For 11 crystals that contain cobalt, Fermi velocity and degree of spin polarisation near the Fermi level were calculated with revPBE using FLEUR. The results are given below. Atomic positions and cell parameters were taken from a preceding PBE relaxation. The mean atomic mass follows from the chemical formula and is therefore not an output of the calculations.

```
crystal,mean Fermi velocity (×10⁵ m/s),mean atomic mass (u),degree of spin polarisation (%)
CoNi2Ru (F-43m),1.858,69.35,13.7
MnCo2Ni (I4/mmm),2.074,57.87,40.5
InCo2Ni (I4/mmm),2.234,72.84,73.7
AlCo2Ni (I4/mmm),2.265,50.89,70.6
Co2NiIr (Pmmm),2.423,92.19,29.7
Fe2CoNi (Cmmm),2.982,57.33,60.0
CoNiPt2 (Cmmm),3.008,126.95,64.5
Co2NiPt (I4/mmm),3.083,92.91,71.3
MnCo (CsCl type),3.272,56.94,84.4
CoMo2 (fluorite),3.284,83.61,2.7
CoCu2 (I4/mmm),3.620,62.01,61.2
```

Sorting the entries by mean atomic mass does not produce any recognizable order in degree of spin polarisation near the Fermi level. The mean atomic mass is almost equal for MnCo2Ni (57.87 u) and MnCo (56.94 u). The degree of spin polarisation near the Fermi level, however, differs clearly: 40.5 % against 84.4 %.